**Young's modulus and lattice parameter b calculated for crystals of space group Amm2 that contain phosphorus**

The following table gives Young's modulus and lattice parameter b for 6 crystals of space group Amm2 that contain phosphorus. The values were obtained with MACE-MPA-0+D3(BJ), as implemented in MACE 0.3.16.

```
crystal,Young's modulus (GPa),b (Å)
GaIn3As3P,62,8.44
GaIn3As2P2,68,8.34
In4AsP3,69,8.44
GaIn3P4,83,8.22
Ga4AsP3,106,7.79
Al4AsP3,109,7.77
```

Al4AsP3 shows the highest Young's modulus in the table, 109 GPa, while GaIn3As3P shows the lowest, 62 GPa. As a tendency, the Young's modulus is lower for the crystals with a larger lattice parameter b. In4AsP3 and GaIn3As2P2 run against this tendency. The lattice parameter b is 8.44 Å for In4AsP3 and 8.34 Å for GaIn3As2P2, but the Young's modulus of In4AsP3, 69 GPa, is higher than that of GaIn3As2P2, 68 GPa.